The table below contains 11 point defects in crystals that contain carbon, together with their change in volume per atom and density of states near the Fermi level as calculated in SIESTA 5.4.2 with PBEsol.

<table>
<tr><th>crystal</th><th>crystal structure</th><th>defect</th><th>change in volume (%)</th><th>DOS within 0.4 eV of the Fermi level (states/eV per atom)</th></tr>
<tr><td>Hf2Al4C5</td><td>R-3m</td><td>6.67% N</td><td>−0.5</td><td>0.129</td></tr>
<tr><td>Si2Ge3Sn2C</td><td>Pmm2</td><td>25% Ga</td><td>−3.5</td><td>0.174</td></tr>
<tr><td>CdCO</td><td>I2_12_12_1</td><td>B-doped, cell of 24 atoms</td><td>−1.1</td><td>0.167</td></tr>
<tr><td>Sc2C</td><td>CdI2 type</td><td>25% Ge</td><td>9.6</td><td>0.933</td></tr>
<tr><td>Si3GeSnC3</td><td>P3m1</td><td>8.33% N</td><td>0.6</td><td>0.178</td></tr>
<tr><td>Ge3C2</td><td>Cm</td><td>12.5% B</td><td>1.0</td><td>0.173</td></tr>
<tr><td>Ti8C5</td><td>R-3m</td><td>20% P</td><td>9.8</td><td>0.491</td></tr>
<tr><td>Zr4Al2CN</td><td>P-3m1</td><td>H-doped, cell of 32 atoms</td><td>−0.7</td><td>0.464</td></tr>
<tr><td>Mo2C</td><td>Pbcn</td><td>25% B</td><td>1.1</td><td>0.545</td></tr>
<tr><td>Zr2InC</td><td>P6_3/mmc</td><td>25% Mg, −3% biaxial strain in the (0001) plane</td><td>1.3</td><td>0.497</td></tr>
<tr><td>Ge7C</td><td>P3m1</td><td>3.57% Ga</td><td>−0.3</td><td>0.140</td></tr>
</table>

The change in volume per atom broadly follows the density of states near the Fermi level: where the density of states near the Fermi level is higher, the change in volume per atom is mostly larger too. An exception is found in Si2Ge3Sn2C with 25% Ga and Hf2Al4C5 with 6.67% N: although the density of states near the Fermi level of Si2Ge3Sn2C with 25% Ga is higher (0.174 states/eV per atom against 0.129 states/eV per atom), its change in volume per atom is smaller than that of Hf2Al4C5 with 6.67% N (−3.5 % against −0.5 %).